## Results for crystals of four elements: formation energy, volume per atom and density

Using VASP at the PBEsol level, I obtained the formation energy, volume per atom and density of 15 crystals of four elements, as listed below. Unlike the other columns, the mean atomic mass comes from the formula and not from any calculation.

| crystal | structure | formation energy (eV/atom) | mean atomic mass (u) | volume per atom (Å³) | density (g/cm³) |
|---|---|---|---|---|---|
| B8Sb3As4N | P3m1 | 0.33 | 48 | 14.35 | 5.53 |
| AlB3Sb2N2 | Cm | 0.09 | 41 | 12.92 | 5.32 |
| Al2Ga2Sb3As | R3m | −0.14 | 79 | 27.49 | 4.78 |
| Hg2PbTe2Se | Cm | −0.20 | 157 | 32.45 | 8.04 |
| Ta2NbMoC4 | Cmm2 | −0.21 | 75 | 11.08 | 11.22 |
| Ti6Co2NiW3 | Cmmm | −0.21 | 85 | 14.20 | 9.89 |
| CaLi2HfSn4 | P4/mmm | −0.44 | 88 | 21.94 | 6.69 |
| Al5InAs3N3 | P3m1 | −0.47 | 43 | 16.29 | 4.39 |
| Al8NiCuIr2 | C222 | −0.50 | 60 | 14.90 | 6.71 |
| SrPd2BiAs | I4mm | −0.65 | 117 | 22.41 | 8.66 |
| LaYRu6Si4 | P6/mmm | −0.65 | 79 | 16.05 | 8.16 |
| Al3B3AsN5 | Cm | −0.71 | 22 | 10.47 | 3.41 |
| Zr3HfTi2N4 | Cm | −1.51 | 60 | 13.09 | 7.66 |
| Mg4GaCuO6 | P2/m | −2.22 | 27 | 9.59 | 4.71 |
| Sr3Cr2Br2O5 | I4/mmm | −2.39 | 51 | 16.26 | 5.16 |

Among these crystals, the density of Ta2NbMoC4 is highest, at 11.22 g/cm³, while that of Al3B3AsN5 is lowest, at 3.41 g/cm³. Crystals with a higher mean atomic mass mostly have a higher density as well. One counterexample is Hg2PbTe2Se compared with Ta2NbMoC4. Its mean atomic mass is higher (157 u versus 75 u), while its density is lower (8.04 g/cm³ versus 11.22 g/cm³). The volume per atom explains this. For Hg2PbTe2Se it is 32.45 Å³, for Ta2NbMoC4 only 11.08 Å³, which outweighs the heavier atoms of Hg2PbTe2Se and makes Hg2PbTe2Se the less dense crystal. I average the density separately: 4.92 g/cm³ for the 5 crystals that contain aluminium, and 7.57 g/cm³ for the rest.